**Computed distance to the site's neighbours, density of states near the Fermi level and change in volume per atom for a set of point defects in crystals that contain palladium**

Calculations with r2SCAN in the unnamed code gave the distance to the site's neighbours, density of states near the Fermi level and change in volume per atom of 8 point defects in crystals that contain palladium, which the table reports.

```
crystal      crystal structure                                           defect  mean distance to neighbours (Å)  DOS within 0.4 eV of the Fermi level (states/eV per atom)  change in volume (%)
CuAg2Pd3Sn2               Pmm2                                         12.5% As                            2.836                                                       0.37                  -0.6
PdBi2                     C2/m                                         6.25% Sn                            2.813                                                       0.41                  -0.9
V3Pd                     Pm-3n                       Mo-doped, cell of 32 atoms                            2.799                                                       1.26                   0.6
NiCuPd4Sn2                Pmmm                                         6.25% Pt                            2.778                                                       0.38                   0.1
LuInPd                   P-62m                                         11.1% Sn                            2.772                                                       0.50                  -0.2
PdPtSi2                 P2_1/m  6.25% Ge, −3% biaxial strain in the (010) plane                            2.633                                                       0.21                   0.5
NiPdSiGe                    Pm                       Al-doped, cell of 32 atoms                            2.577                                                       0.27                  -0.3
ThPd2Si2                I4/mmm                       Ni-doped, cell of 25 atoms                            2.381                                                       0.46                  -1.1
```

The distance to the site's neighbours and the change in volume per atom appear unrelated in these data. Of all entries, Mo-doped V3Pd has the largest change in volume per atom (0.6 %) and Ni-doped ThPd2Si2 the smallest change in volume per atom (-1.1 %).